All values in this table were calculated with PET-OMAD-S, using UPET. It covers the Grüneisen parameter, transverse speed of sound, elastic constant C12 and heat capacity at 300 K of 15 crystals that contain palladium.

```
crystal,Grüneisen parameter at 300 K,transverse speed of sound (km/s),C12 (GPa),isobaric heat capacity at 300 K (J/(K·mol of atoms))
ZnPdF6 (R-3),0.8,2.4,3.53,21.00
PdPtSi (half-Heusler),2.1,1.8,173.34,23.22
PdAs2 (Pa-3),1.6,2.6,71.16,23.63
PdSbS (P2_13),1.5,2.2,68.06,23.75
ZrPdGe (half-Heusler),1.5,2.4,108.51,23.81
ScPdSb (half-Heusler),1.6,2.5,78.76,24.02
CaPd5 (P6/mmm),1.8,2.6,88.50,24.19
TiPd3 (Cu3Au type),2.6,3.0,140.15,24.40
PdSb2 (Pa-3),1.7,2.0,67.66,24.40
BaPd2P2 (I4/mmm),2.5,2.4,80.22,24.55
PdGe2 (fluorite),2.2,0.9,98.09,24.70
Pd3Sn (Cu3Au type),2.5,2.3,136.13,24.75
InAuPd2 (P-3m1),2.6,1.6,116.84,25.05
Au3Pd (Cu3Au type),2.7,1.4,157.89,25.12
YInPd2 (Heusler),2.5,1.8,96.66,25.19
```

In most cases, the crystals with the larger Grüneisen parameter also showed the higher elastic constant C12. BaPd2P2 and ZrPdGe went against this trend. BaPd2P2 had the larger Grüneisen parameter of the two (2.5 against 1.5), yet its elastic constant C12 was lower: 80.22 GPa against 108.51 GPa.

Another departure from the tendency was recorded for InAuPd2 against PdPtSi. Although InAuPd2 had the larger Grüneisen parameter of the two (2.6 versus 2.1), its elastic constant C12 was lower than that of PdPtSi (116.84 GPa versus 173.34 GPa). The highest elastic constant C12 in the table belonged to PdPtSi, at 173.34 GPa, and the lowest to ZnPdF6, at 3.53 GPa.